# Table of density of states near the Fermi level and Fermi velocity for crystals of the WC type

For 10 crystals of the WC type, I ran TPSS calculations in VASP 6.6.1 and collected the density of states near the Fermi level and Fermi velocity in the table below. These runs start from structures that had already been relaxed with PBEsol. Unlike the other columns, the mean atomic mass comes from the formula, not from the calculations.

```
crystal  mean atomic mass (u)  DOS within 0.2 eV of the Fermi level (states/eV per atom)  mean Fermi velocity (×10⁵ m/s)
AgPt                      151                                                       0.39                             8.8
AgMo                      102                                                       0.72                             6.0
WN                         99                                                       0.50                             7.3
CoAg                       83                                                       0.67                             4.7
CoPd                       83                                                       0.98                             3.5
CoRh                       81                                                       1.07                             3.7
CoCu                       61                                                       0.76                             4.0
FeCo                       57                                                       1.90                             2.2
FeNi                       57                                                       0.83                             3.4
MnCo                       57                                                       1.30                             3.2
```

The Fermi velocity and the density of states near the Fermi level tend to move in opposite directions in this table. CoRh and FeNi go against this: the Fermi velocity of CoRh is higher (3.7 ×10⁵ m/s against 3.4 ×10⁵ m/s), yet its density of states near the Fermi level is higher (1.07 states/eV per atom against 0.83 states/eV per atom). FeCo has the highest density of states near the Fermi level in the table at 1.90 states/eV per atom, and AgPt the lowest density of states near the Fermi level at 0.39 states/eV per atom.